**Values of lattice parameter c, density and volume per atom for crystals of space group P-6m2 that contain gold**

This table lists the lattice parameter c, density and volume per atom of 6 crystals of space group P-6m2 that contain gold, calculated with AM05 in SIESTA.

```json
[
  {"crystal": "Ag2AuPd", "c (Å)": 9.319, "density (g/cm³)": 13.23, "volume per atom (Å³)": 16.3},
  {"crystal": "NiAuSn2", "c (Å)": 10.715, "density (g/cm³)": 10.49, "volume per atom (Å³)": 19.5},
  {"crystal": "InAg2Au", "c (Å)": 9.364, "density (g/cm³)": 11.94, "volume per atom (Å³)": 18.3},
  {"crystal": "Au3Sn", "c (Å)": 9.592, "density (g/cm³)": 15.48, "volume per atom (Å³)": 19.0},
  {"crystal": "GaAg2Au", "c (Å)": 9.166, "density (g/cm³)": 11.96, "volume per atom (Å³)": 16.7},
  {"crystal": "Ag2AuSn", "c (Å)": 9.363, "density (g/cm³)": 11.61, "volume per atom (Å³)": 19.0}
]
```

The largest lattice parameter c in the table belongs to NiAuSn2, at 10.715 Å, and the smallest lattice parameter c belongs to GaAg2Au, at 9.166 Å. Crystals with a larger lattice parameter c tend to have a larger volume per atom as well. Not every pair fits. The lattice parameter c of Ag2AuPd is larger than that of GaAg2Au (9.319 Å against 9.166 Å), and still the volume per atom of Ag2AuPd is smaller (16.3 Å³ against 16.7 Å³). The 3 crystals that contain tin have a mean lattice parameter c of 9.890 Å, the others one of 9.283 Å.